The table below lists the defect formation energy, maximum shift of a host atom and outward shift of the neighbours of 8 point defects in crystals that contain gallium, calculated with PET-OMat-S+D3(BJ) in UPET 0.3.1.

```
crystal     crystal structure                                                                                       defect  defect formation energy (eV)  max. shift of a host atom (Å)  mean outward shift of neighbours (Å)
Sc6GaIn2N9              P-31m                                                    N vacancy (site 2 of 3), cell of 35 atoms                         4.220                            0.1                                 0.072
GaN               zinc blende                                                                  N vacancy, cell of 31 atoms                         1.694                            0.0                                -0.048
Al4GaAs5                 Imm2                                         As vacancy (next to 2 Al and 2 Ga), cell of 29 atoms                         3.430                            0.4                                -0.253
Al2Ga4P3N3               P3m1                                             P-on-Ga antisite (site 2 of 4), cell of 36 atoms                         0.795                            0.7                                 0.140
Al3Ga3AsP5               P3m1                                                    P vacancy (site 5 of 5), cell of 35 atoms                         3.336                            0.2                                -0.232
GaSe                      R3m    Se-on-Ga antisite (site 2 of 2), −1% biaxial strain in the (0001) plane, cell of 28 atoms                         3.777                            0.4                                 0.228
Ga2CdSe4                  I-4                   Ga-on-Cd antisite, +3% biaxial strain in the (001) plane, cell of 35 atoms                         0.457                            0.2                                -0.181
Ga3As2P                  P3m1  Ga-on-As antisite (site 1 of 2), +0.5% biaxial strain in the (0001) plane, cell of 24 atoms                         1.918                            0.0                                 0.005
```

No clear trend linked the defect formation energy to the outward shift of the neighbours in this set of crystals. The defect formation energy ranged from 0.457 eV for the Ga-on-Cd antisite in Ga2CdSe4 to 4.220 eV for the N vacancy in Sc6GaIn2N9. The defects were neutral, and their energies are for atoms exchanged with the pure elements.